Density and volume per atom of crystals of three elements

We ran r2SCAN-L calculations in VASP for 13 crystals of three elements and report their density and volume per atom in the following table. The mean atomic mass is listed for reference and follows from the formula, not from any calculation.

| crystal | structure | mean atomic mass (u) | density (g/cm³) | volume per atom (Å³) |
|---|---|---|---|---|
| Ca2MgS3 | Cc | 33.44 | 2.0 | 27.465 |
| Sc3AlO | Pm-3m | 35.57 | 3.5 | 16.638 |
| Cr4BC | I422 | 38.47 | 7.1 | 9.035 |
| ZrTiO2 | P321 | 42.77 | 6.1 | 11.730 |
| VMoN2 | P312 | 43.73 | 7.7 | 9.398 |
| SrZrO3 | R-3c | 45.37 | 5.4 | 13.999 |
| ZnCdO2 | P-4m2 | 52.45 | 6.2 | 14.125 |
| Ge3Se4O2 | P1 | 62.86 | 4.5 | 23.434 |
| Y3Mg2In | P-3m1 | 71.69 | 4.5 | 26.625 |
| BaWO3 | cubic perovskite | 73.83 | 9.2 | 13.368 |
| Ca2MgTe3 | Cc | 81.21 | 3.4 | 39.869 |
| TiCu4Ir | F-43m | 82.38 | 10.8 | 12.685 |
| MgCdTe2 | P-3m1 | 97.98 | 6.0 | 27.305 |

In most cases, the crystal with the higher density has the smaller volume per atom. Against the tendency, the volume per atom of TiCu4Ir is larger than that of Cr4BC (12.685 Å³ against 9.035 Å³), even though TiCu4Ir has the higher density (10.8 g/cm³ against 7.1 g/cm³). Although the atoms of TiCu4Ir take up more room than those of Cr4BC, their mean mass is 82.38 u compared with 38.47 u. Since density is mean atomic mass over volume per atom, this higher mass is what makes TiCu4Ir the denser crystal.